**Computed substitution energy and distance to the site's neighbours for point defects in crystals that contain antimony**

Using GPAW at the PBEsol level, I obtained the substitution energy and distance to the site's neighbours of 11 point defects in crystals that contain antimony, as listed below.

| crystal | crystal structure | defect | substitution energy (eV) | mean distance to neighbours (Å) |
|---|---|---|---|---|
| GeBiSbTe4 | – | Hf-doped, sheet, cell of 28 atoms | -0.942 | 2.89 |
| Cu3SbSe4 | I-42m | Zn-doped, cell of 32 atoms | -0.618 | 2.45 |
| BiSb3Se6 | – | Sn-doped, sheet, cell of 20 atoms | -0.050 | 2.86 |
| B3BiSbAs | P3m1 | Si-doped, cell of 24 atoms | 0.083 | 2.10 |
| GaInSb2 | R3m | Zn-doped, cell of 28 atoms | 0.355 | 2.63 |
| SnSb2Te4 | – | Al-doped, sheet, cell of 28 atoms | 0.425 | 2.92 |
| PbSb2Te4 | – | Al-doped, sheet, cell of 28 atoms | 0.589 | 2.93 |
| Ga2SbAs | P3m1 | Si-doped, cell of 36 atoms | 0.594 | 2.41 |
| Al4SbAs2P | Pm | Ge-doped, cell of 32 atoms | 0.716 | 2.47 |
| Li3Sb | P6_3/mmc | Cd-doped, cell of 24 atoms | 1.219 | 2.95 |
| Al5GaSb2As4 | Cm | Ge-doped, cell of 24 atoms | 1.409 | 2.56 |

- The distance to the site's neighbours ranges from 2.10 Å for Si-doped B3BiSbAs up to 2.95 Å for Cd-doped Li3Sb.
- No clear tendency links the distance to the site's neighbours to the substitution energy among these crystals.
- I average the distance to the site's neighbours separately: 2.39 Å for the 4 crystals that contain arsenic, and 2.80 Å for the rest.

All defects here are neutral. Their energies refer to atoms exchanged with the pure elements.